This table lists the work function and density of states near the Fermi level of 10 films with (100) faces. The values were calculated with optB88-vdW in SIESTA. Before these calculations, all structures were relaxed with PBE.

| crystal | crystal structure | film | work function (eV) | DOS within 0.2 eV of the Fermi level (states/eV per atom) |
|---|---|---|---|---|
| Ir2B3(100) | C2/m | 5.2 Å | 5.47 | 0.29 |
| WMoSi4(100) | C2/m | 3.9 Å | 4.52 | 1.13 |
| ZrTe(100) | Pnma | 11.1 Å | 4.62 | 0.81 |
| CoNiSi4(100) | C2/m | 18.6 Å | 4.97 | 0.21 |
| ZrInCuBi(100) | P4/nmm | 6.3 Å | 3.96 | 0.63 |
| LaRhGe3(100) | I4mm | 4.5 Å | 4.19 | 0.76 |
| FeNi4(100) | C2/m | 7.2 Å | 4.74 | 1.44 |
| Ti3VCN(100) | Imm2 | 8.1 Å | 3.25 | 0.74 |
| MoSiGe(100) | Cmmm | 7.0 Å | 4.25 | 0.73 |
| TiAgPd2(100) | Pmmn | 9.2 Å | 4.69 | 0.68 |

Among these crystals, the density of states near the Fermi level is highest for FeNi4(100), with 1.44 states/eV per atom. It is lowest for CoNiSi4(100), with 0.21 states/eV per atom. There is no obvious pattern linking the density of states near the Fermi level to the work function in these data. A similar density of states near the Fermi level does not mean a similar work function. Ti3VCN(100) and MoSiGe(100) show this with a density of states near the Fermi level of 0.74 states/eV per atom and 0.73 states/eV per atom, but a work function of 3.25 eV and 4.25 eV.